# Minimum direct gap and mean nearest-neighbour distance of crystals that contain aluminium

We calculated the minimum direct gap and mean nearest-neighbour distance of 16 crystals that contain aluminium with PBE, using Quantum ESPRESSO. The results are shown in the table below.

| crystal | structure | minimum direct gap (eV) | mean nearest-neighbour distance (Å) |
|---|---|---|---|
| Al2Os | I4/mmm | 1.216 | 2.62 |
| TaAlO4 | Pc | 3.344 | 1.89 |
| ScAl3N4 | P-43m | 3.691 | 1.95 |
| InAlN2 | Pmc2_1 | 1.245 | 1.97 |
| GaAlN2 | P-6m2 | 1.701 | 1.92 |
| Al3InAsP3 | Pmm2 | 1.569 | 2.43 |
| ScAlN2 | P-4m2 | 2.943 | 1.98 |
| ScAlGa2N4 | P-4m2 | 2.420 | 1.97 |
| ScAlGaN3 | Imm2 | 2.068 | 2.09 |
| Al7InP4N4 | Cm | 0.385 | 2.05 |
| Al7BN8 | Pm | 3.932 | 1.81 |
| Al3InP4 | R3m | 1.874 | 2.40 |
| AlAgTe2 | I-42d | 1.034 | 2.70 |
| TaAlSn2O6 | P4/mmm | 1.287 | 2.09 |
| AlIn3P4 | P-4m2 | 0.962 | 2.51 |
| La2ScAl3O9 | Cmmm | 2.426 | 2.01 |

In this table, a larger minimum direct gap mostly comes with a smaller mean nearest-neighbour distance. We should read this as a tendency, since not every pair of crystals follows it. One exception is given by ScAlGaN3 and InAlN2, with values of minimum direct gap of 2.068 eV and 1.245 eV and values of mean nearest-neighbour distance of 2.09 Å and 1.97 Å. Here the crystal with the larger minimum direct gap, ScAlGaN3, has the larger mean nearest-neighbour distance. The 5 crystals that contain indium have a mean minimum direct gap of 1.207 eV, while the rest have a mean of 2.369 eV.